Crystals of space group P4_32_12 and their density and mean nearest-neighbour distance

This table contains 8 crystals of space group P4_32_12. Their density and mean nearest-neighbour distance were computed with PET-OMat-S in UPET 0.3.1. The mean atomic mass listed in the table is obtained from the formula alone.

```
crystal  density (g/cm³)  mean atomic mass (u)  mean nearest-neighbour distance (Å)
Ge                   5.6                 72.63                                 2.52
CdP2                 4.0                 58.12                                 2.32
SiO2                 2.2                 20.03                                 1.62
HgP2                 6.1                 87.51                                 2.30
ZnP2                 3.5                 42.44                                 2.25
C                    3.5                 12.01                                 1.57
TeO2                 5.6                 53.20                                 1.91
Cu2S                 6.0                 53.05                                 2.29
```

Crystals with a larger mean nearest-neighbour distance tend to have a higher mean atomic mass as well. One departure is seen for Ge, whose mean nearest-neighbour distance of 2.52 Å is larger than the 2.30 Å of HgP2, while its mean atomic mass of 72.63 u is lower than the 87.51 u of HgP2. Values of mean nearest-neighbour distance extend from 1.57 Å, calculated for C, up to 2.52 Å, calculated for Ge.